**Crystals of two elements: density of states near the Fermi level, formation energy and Fermi velocity**

What follows is a table of 17 crystals of two elements. The density of states near the Fermi level, formation energy and Fermi velocity given for each were calculated in Quantum ESPRESSO with PBEsol.

| crystal | DOS within 0.2 eV of the Fermi level (states/eV per atom) | formation energy (eV/atom) | mean Fermi velocity (×10⁵ m/s) |
|---|---|---|---|
| TiMo3 (P4/mmm) | 0.76 | -0.12 | 5.7 |
| AlCo3 (Cu3Au type) | 1.54 | -0.16 | 1.6 |
| InSn3 (Fm-3m) | 0.58 | 0.01 | 10.7 |
| HfSn (R-3m) | 0.73 | -0.23 | 5.5 |
| ZnAl2 (Immm) | 0.37 | 0.03 | 13.2 |
| TiRh (WC type) | 1.45 | -0.46 | 2.7 |
| Cd3Ni (Cu3Au type) | 0.41 | 0.07 | 9.0 |
| VSe (rock salt) | 1.55 | -0.30 | 2.1 |
| MgCu3 (R-3m) | 0.30 | 0.13 | 9.8 |
| ZrTi (P-3m1) | 1.05 | 0.05 | 2.5 |
| MoB2 (P6/mmm) | 0.48 | -0.34 | 6.6 |
| LiIr3 (Imm2) | 0.71 | -0.13 | 4.4 |
| YAl3 (Cu3Au type) | 0.32 | -0.45 | 7.8 |
| NaPb (CsCl type) | 0.42 | -0.12 | 11.9 |
| FeCo (Imma) | 0.68 | -0.02 | 3.9 |
| InSn (CsCl type) | 0.51 | 0.01 | 13.4 |
| GaPt3 (Cu3Au type) | 0.62 | -0.45 | 3.6 |

- As a broad tendency, the crystals with the higher Fermi velocity are those with the lower density of states near the Fermi level, but the tendency admits exceptions.
- The tendency does not hold for InSn and YAl3. Here the crystal with the higher Fermi velocity, InSn (13.4 ×10⁵ m/s against 7.8 ×10⁵ m/s), has the higher density of states near the Fermi level: 0.51 states/eV per atom against 0.32 states/eV per atom.
- Of all the crystals in the table, VSe has the highest density of states near the Fermi level, 1.55 states/eV per atom, and MgCu3 the lowest, 0.30 states/eV per atom.
- Taking the 3 crystals that contain titanium on their own, we find a mean density of states near the Fermi level of 1.09 states/eV per atom. For the remaining crystals the mean is 0.66 states/eV per atom.